# How crystals of space group Fmmm differ in density, volume per atom, maximum zone-centre phonon frequency without LO shift and Debye temperature

Here are 12 crystals of space group Fmmm, with their density, volume per atom, maximum zone-centre phonon frequency without LO shift and Debye temperature as calculated with PET-OMat-S using UPET.

```
crystal,density (g/cm³),volume per atom (Å³),"max. phonon at Γ, no LO shift (cm⁻¹)",elastic Debye temperature (K)
TaW4,18.430,16.512,205,327.3
W6Mo,17.648,16.116,232,368.4
MnFe2,8.213,11.231,278,459.8
NbW6,17.274,16.424,224,346.9
Ta2NbAl9,6.030,16.009,378,506.8
Ta2WMo2,14.601,16.778,231,305.2
NbW4,16.642,16.528,221,341.2
Rb2Bi3,6.048,43.812,113,97.3
Mn2Fe3,8.155,11.298,295,451.4
ReMo2,13.463,15.546,227,379.6
Co7Rh,9.397,11.385,253,448.3
WMo6,11.371,15.846,247,421.9
```

Looking at Debye temperature alone, Ta2NbAl9 leads with 506.8 K, and Rb2Bi3 trails with 97.3 K. By and large, the higher the Debye temperature, the higher the maximum zone-centre phonon frequency without LO shift. Not every pair fits. With a Debye temperature of 346.9 K, NbW6 is ahead of Ta2WMo2 at 305.2 K, but its maximum zone-centre phonon frequency without LO shift of 224 cm⁻¹ is lower than the 231 cm⁻¹ of Ta2WMo2.